Films with (001) faces: band gap and electron affinity

The table below lists the band gap and electron affinity of 7 films with (001) faces, all calculated with r2SCAN+D3(BJ) in VASP 6.6.1. Before these calculations, all structures were relaxed with r2SCAN.

```json
[
  {"crystal": "CdO(001)", "crystal structure": "rock salt", "film": "18.8 Å", "band gap (eV)": 0.2, "electron affinity (eV)": 4.8},
  {"crystal": "CaSO4(001)", "crystal structure": "Cmcm", "film": "7.0 Å", "band gap (eV)": 6.3, "electron affinity (eV)": 1.2},
  {"crystal": "GeO2(001)", "crystal structure": "P4_12_12", "film": "7.2 Å", "band gap (eV)": 2.8, "electron affinity (eV)": 5.5},
  {"crystal": "SiGeO4(001)", "crystal structure": "P-42_1m", "film": "16.7 Å", "band gap (eV)": 1.6, "electron affinity (eV)": 5.0},
  {"crystal": "Sb2O3(001)", "crystal structure": "Pccn", "film": "10.8 Å", "band gap (eV)": 2.1, "electron affinity (eV)": 3.3},
  {"crystal": "PbF2(001)", "crystal structure": "P4_12_12", "film": "12.1 Å", "band gap (eV)": 4.7, "electron affinity (eV)": 2.1},
  {"crystal": "MgF2(001)", "crystal structure": "rutile", "film": "7.5 Å", "band gap (eV)": 6.9, "electron affinity (eV)": 1.3}
]
```

Band gap runs from 0.2 eV for CdO(001) up to 6.9 eV for MgF2(001). On the whole, crystals with a larger electron affinity have a smaller band gap. The tendency is not without exceptions. Compare GeO2(001) and CdO(001). Although GeO2(001) has the larger electron affinity (5.5 eV, with 4.8 eV for CdO(001)), its band gap is larger, at 2.8 eV against 0.2 eV.